**Calculated volume per atom and formation energy for crystals of space group P-3m1**

Below are 15 crystals of space group P-3m1. Their volume per atom and formation energy come from calculations with PBEsol, run in GPAW 26.7.0. The mean atomic mass is not a calculated result. It follows directly from the formula of each crystal.

```
crystal	mean atomic mass (u)	volume per atom (Å³)	formation energy (eV/atom)
Ti2VC3	30.45	9.5	-0.776
Ti3CN2	30.60	9.5	-1.594
TiMo3N4	48.97	9.7	-0.892
ZrNb2N3	53.18	10.8	-1.459
Ta2NbC3	81.81	11.0	-0.668
Ni6Cu2AuSn3	86.03	13.3	-0.167
Al6Ni2Ru	42.26	15.5	-0.369
AuPdSn2	135.20	20.9	-0.399
GeSn2S3	67.70	22.0	-0.396
Cd5HgSe6	103.04	22.4	-0.408
In2Au2Sn	148.46	23.1	-0.170
Zn2SnTe2Se	97.27	23.4	-0.253
Y2ScTl9	171.85	24.9	-0.280
SrZn2Sb2	92.38	26.3	-0.467
BaMg2Sb2	85.89	31.6	-0.781
```

On the whole, a larger volume per atom goes with a higher mean atomic mass in this table. A few crystals may not follow this. BaMg2Sb2 and AuPdSn2 go against this tendency. BaMg2Sb2 has the larger volume per atom of the two (31.6 Å³ and 20.9 Å³), but its mean atomic mass of 85.89 u is lower than that of AuPdSn2, which is 135.20 u. It helps to look at a subset. Among the crystals, 3 contain titanium. Their mean volume per atom is 9.6 Å³, against 20.4 Å³ for the remaining ones.